# Crystals of four elements: minimum direct gap and effective electron mass

We calculated the minimum direct gap and effective electron mass of 8 crystals of four elements with revPBE+D3(BJ). The calculations used CP2K. The table gives the results. The structures come from an earlier relaxation with PBE. The mean atomic mass follows directly from the composition. It is not computed. These calculations do not show whether all of these crystals can be made. Some exist only on paper.

| crystal | structure | mean atomic mass (u) | minimum direct gap (eV) | electron mass (mₑ) |
|---|---|---|---|---|
| AlGaIn3N5 | Cm | 51 | 0.40 | 0.069 |
| AlGaIn3P5 | Cm | 60 | 1.04 | 0.087 |
| AlGa2BAs4 | Pm | 60 | 0.61 | 0.200 |
| Si2GeSn3N8 | Pm | 43 | 1.14 | 0.239 |
| AlGa2InO6 | Cm | 38 | 2.20 | 0.255 |
| K4NaAgCl6 | Cmmm | 42 | 3.65 | 0.539 |
| Sb2AsPO10 | C2 | 36 | 2.04 | 0.555 |
| GaInSn2O6 | R3 | 52 | 1.52 | 1.241 |

The effective electron mass is largest for GaInSn2O6, at 1.241 mₑ, and smallest for AlGaIn3N5, at 0.069 mₑ. In most cases, a larger effective electron mass goes with a larger minimum direct gap.

Compare GaInSn2O6 with AlGa2InO6. The effective electron mass of GaInSn2O6 is larger, at 1.241 mₑ against 0.255 mₑ. But its minimum direct gap is smaller, at 1.52 eV against 2.20 eV. The mean effective electron mass is 0.153 mₑ among the 4 crystals that contain aluminium and 0.644 mₑ among the remaining ones.